## Calculated Young's modulus, volume per atom and minimum optical phonon frequency for crystals of space group Pmmm

The table below lists the Young's modulus, volume per atom and minimum optical phonon frequency of 11 crystals of space group Pmmm, calculated with PET-OMat-S in UPET. No calculation is involved in the mean atomic mass, which is fixed by the chemical formula.

```
crystal     Young's modulus (GPa)  volume per atom (Å³)  min. optical phonon at Γ (cm⁻¹)  mean atomic mass (u)
CsGeI2Cl                    22.47                 39.26                           -179.8                    99
Hf2RuWN4                   295.97                 10.87                           -133.9                    87
NbCr3C4                    336.86                  9.39                            -78.9                    37
ZrTiTa2Si4                 132.26                 16.15                            -56.9                    77
TiTaNb2O8                  265.53                 11.94                             19.1                    45
CoPdPtW                    274.77                 14.25                             39.8                   136
Ba2LaNi3O7                 140.11                 14.35                             56.0                    54
Co2PdPt                    222.21                 13.37                             91.2                   105
CoNi8Ru3                   226.81                 11.67                            100.2                    69
Co2NiRuSi8                 125.58                 13.58                            106.0                    42
Fe2Ni5Pt                   235.64                 11.73                            116.5                    75
```

The highest Young's modulus in the table belongs to NbCr3C4 (336.86 GPa), whereas the lowest Young's modulus is found for CsGeI2Cl (22.47 GPa). The Young's modulus and the volume per atom show a broad tendency to run in opposite directions. Crystals with a higher Young's modulus mostly have a smaller volume per atom. The trend does not hold for all pairs. The Young's modulus of CoPdPtW is higher than that of CoNi8Ru3 (274.77 GPa against 226.81 GPa), but its volume per atom is larger (14.25 Å³ against 11.67 Å³).

It should be understood that the negative values in the phonon table stand for imaginary frequencies, and that these indicate an instability of the structure in this form.